Calculated defect formation energy and density of states near the Fermi level of point defects in crystals that contain silicon

Calculations with r2SCAN in VASP provided the defect formation energy and density of states near the Fermi level of 16 point defects in crystals that contain silicon, which are summarized in the table below.

```
crystal     crystal structure                                                       defect  defect formation energy (eV)  DOS within 0.4 eV of the Fermi level (states/eV per atom)
Si4Ge3SnC2                 Cm                            Ge interstitial, cell of 31 atoms                          2.40                                                      0.040
Si2Ge3Sn                 P3m1                             O interstitial, cell of 25 atoms                         −2.40                                                      0.046
Si2Sn                    P3m1            Si-on-Sn antisite (site 2 of 4), cell of 36 atoms                         −0.46                                                      0.063
Si4GeC3                  Amm2                                 Ge vacancy, cell of 31 atoms                         −0.78                                                      0.094
Si3Ge3C2                 P3m1  Si-on-Ge antisite (next to 1 Ge and 3 Si), cell of 32 atoms                         −0.23                                                      0.105
WMoSi4                   Cmmm                                 Mo vacancy, cell of 35 atoms                          3.90                                                      0.123
Si5C                     P2/m                            Si interstitial, cell of 25 atoms                          1.66                                                      0.125
SiGeSn2                  P3m1  Si-on-Sn antisite (next to 3 Ge and 1 Si), cell of 32 atoms                          0.15                                                      0.135
Si4Ge3C                   R3m                   Si vacancy (site 2 of 4), cell of 31 atoms                          1.36                                                      0.170
Si2GeSnC2               I-4m2                                  C vacancy, cell of 29 atoms                          0.15                                                      0.179
SiGe2Sn                Pmn2_1                            Ge interstitial, cell of 33 atoms                          3.84                                                      0.199
Co2NiSi6               I4/mmm                                 Co vacancy, cell of 35 atoms                          2.64                                                      0.201
TaSi2C3                  P3m1                   Si vacancy (site 2 of 4), cell of 47 atoms                          6.36                                                      0.204
NbSi2                  P6_422                          Nb-on-Si antisite, cell of 27 atoms                          3.65                                                      0.332
Sc4Ir7Si6               Im-3m                                 Sc vacancy, cell of 33 atoms                          4.54                                                      0.448
ThCoSi3                  I4mm                          Th-on-Co antisite, cell of 25 atoms                          7.47                                                      0.508
```

The highest defect formation energy in the table belongs to the Th-on-Co antisite in ThCoSi3, at 7.47 eV, and the lowest to the O interstitial in Si2Ge3Sn, at −2.40 eV. There is a general tendency for the density of states near the Fermi level to be higher in crystals whose defect formation energy is higher. Against this trend, the Ge interstitial in Si4Ge3SnC2 has a higher defect formation energy than the Si-on-Ge antisite in Si3Ge3C2 (2.40 eV versus −0.23 eV), and still the density of states near the Fermi level of the Ge interstitial in Si4Ge3SnC2 is lower: 0.040 states/eV per atom against 0.105 states/eV per atom.

All defects considered are neutral. Their energies are given for atoms exchanged with the pure elements.